**Computed effective hole mass and minimum direct gap of crystals that contain cadmium**

The table lists effective hole mass and minimum direct gap for 6 crystals that contain cadmium. I calculated every value with r2SCAN, running GPAW 26.7.0.

```
crystal,structure,hole mass (mₑ),minimum direct gap (eV)
MgCdSn2O6,R3,2.2,2.550
Mg3Zn2Cd3Se8,Pm,0.4,1.783
MgCdSnO3,Pmm2,1.3,1.142
MgZnCd2O4,Cmc2_1,0.7,0.996
Zn3CdO4,Cm,0.5,0.744
Zn3Cd3TeS5,P3m1,0.3,0.671
```

There is a tendency for a larger minimum direct gap to come with a larger effective hole mass. Against this, Mg3Zn2Cd3Se8 has a larger minimum direct gap than MgZnCd2O4 (1.783 eV against 0.996 eV), while its effective hole mass is smaller: 0.4 mₑ against 0.7 mₑ. Looking at minimum direct gap, MgCdSn2O6 comes out highest at 2.550 eV and Zn3Cd3TeS5 lowest at 0.671 eV.